The table below lists the calculated ionisation energy, band gap and electron affinity of 7 films with (10-10) faces that contain nitrogen. All values were obtained with PBE0@PBE in GPAW 26.7.0. Before these calculations, the structures had been relaxed with PBEsol.

| crystal | crystal structure | film | ionisation energy (eV) | band gap (eV) | electron affinity (eV) |
|---|---|---|---|---|---|
| BN(10-10) | – | 9 Å, B at the surface | 7.6 | 6.0 | 1.6 |
| AlN(10-10) | wurtzite | 10.8 Å | 7.0 | 4.7 | 2.3 |
| AlGa2N3(10-10) | – | 8 Å, Al at the surface | 6.7 | 3.7 | 3.0 |
| GaN(10-10) | wurtzite | 8.3 Å | 6.9 | 3.5 | 3.3 |
| Ga2InN3(10-10) | – | 8 Å, In at the surface | 5.9 | 1.9 | 4.0 |
| GaIn3N4(10-10) | – | 12 Å, Ga at the surface | 6.5 | 1.5 | 5.0 |
| InN(10-10) | – | 12 Å, In at the surface | 6.2 | 1.2 | 4.9 |

- Of all the entries, BN(10-10) reaches the highest ionisation energy, 7.6 eV, whereas Ga2InN3(10-10) shows the lowest, 5.9 eV.
- Crystals with a larger band gap tend to have a higher ionisation energy as well.
- An exception is AlGa2N3(10-10): its band gap is larger than that of GaN(10-10) (3.7 eV against 3.5 eV), yet its ionisation energy is lower (6.7 eV against 6.9 eV).